This table holds calculated values of the minimum direct gaps for 17 crystals that contain lithium. The calculations were done in GPAW at the HSE06@PBE level. The crystal structures used here had been relaxed beforehand with LDA. Unlike the other columns, the mean atomic mass needs no calculation of the crystal. The formula fixes it.

| crystal | minimum direct gap (eV) | mean atomic mass (u) |
|---|---|---|
| LiF (rock salt) | 12.2 | 12.97 |
| LiGaO2 (R-3m) | 6.4 | 27.17 |
| LiNbO3 (R3c) | 5.5 | 29.57 |
| KLi2BN2 (I4/mmm) | 5.3 | 15.30 |
| Li2TaNbO6 (R-3) | 5.0 | 38.37 |
| NaLi3S2 (Fd-3m) | 4.4 | 17.99 |
| RbLiO (P6_3/mmc) | 4.4 | 36.14 |
| Li2InCl5 (I4/m) | 4.3 | 38.24 |
| Li2HfMoO6 (R-3) | 4.3 | 38.43 |
| Li2TeO3 (Cc) | 4.2 | 31.58 |
| Li2NbBiO6 (R-3) | 3.5 | 41.18 |
| LiAlSe2 (R-3m) | 2.9 | 47.97 |
| Li3Hg2SbO6 (C2/m) | 2.4 | 53.31 |
| Li2TaNbN4 (C2/m) | 2.2 | 42.97 |
| K2LiBiCl6 (P4/mmm) | 2.0 | 50.68 |
| LiGe3P3 (Pmc2_1) | 1.7 | 45.39 |
| Li2PCl5 (I4/m) | 1.0 | 27.76 |

Crystals with a larger minimum direct gap mostly have a lower mean atomic mass, although this is a tendency rather than a strict rule. Not every pair follows this. Although Li2HfMoO6 has a larger minimum direct gap than Li2PCl5 (4.3 eV against 1.0 eV), its mean atomic mass is higher (38.43 u against 27.76 u). LiNbO3 and NaLi3S2 form a further exception. The minimum direct gap of LiNbO3 is larger (5.5 eV against 4.4 eV for NaLi3S2), while the mean atomic mass of LiNbO3 is higher, with 29.57 u against 17.99 u.